**Data set: formation energy and volume per atom of crystals that contain tantalum**

Here we report the formation energy and volume per atom for 12 crystals that contain tantalum, all calculated with PET-MAD-S 1.6 using UPET.

| crystal | structure | formation energy (eV/atom) | volume per atom (Å³) |
|---|---|---|---|
| Ta5VC6 | Pmmm | -0.704 | 10.769 |
| Hf2TiTaNbC5 | Imm2 | -0.974 | 11.451 |
| TaC | WC type | -0.287 | 11.554 |
| TiTaAlRu | P4mm | -0.372 | 15.652 |
| TaNb3Ru4 | Cmmm | -0.349 | 15.850 |
| TaMo3 | P4/mmm | -0.115 | 16.223 |
| Ta2SiGe | Pmmm | -0.118 | 16.250 |
| ZrTiTa2Si3Ge | Pm | -0.387 | 16.533 |
| Ta3V | Cmmm | 0.020 | 17.042 |
| Zr2Ta2Si3Ge | Pm | -0.402 | 17.290 |
| TaAs | WC type | -0.633 | 17.348 |
| Ta4InTe4Se4 | F-43m | -0.675 | 26.739 |

The table's highest formation energy belongs to Ta3V (0.020 eV/atom), its lowest to Hf2TiTaNbC5 (-0.974 eV/atom). The volume per atom and the formation energy show no clear relation in this table. Nearly equal volumes per atom (17.042 Å³ for Ta3V, 17.290 Å³ for Zr2Ta2Si3Ge) go with clearly different formation energies (0.020 eV/atom and -0.402 eV/atom).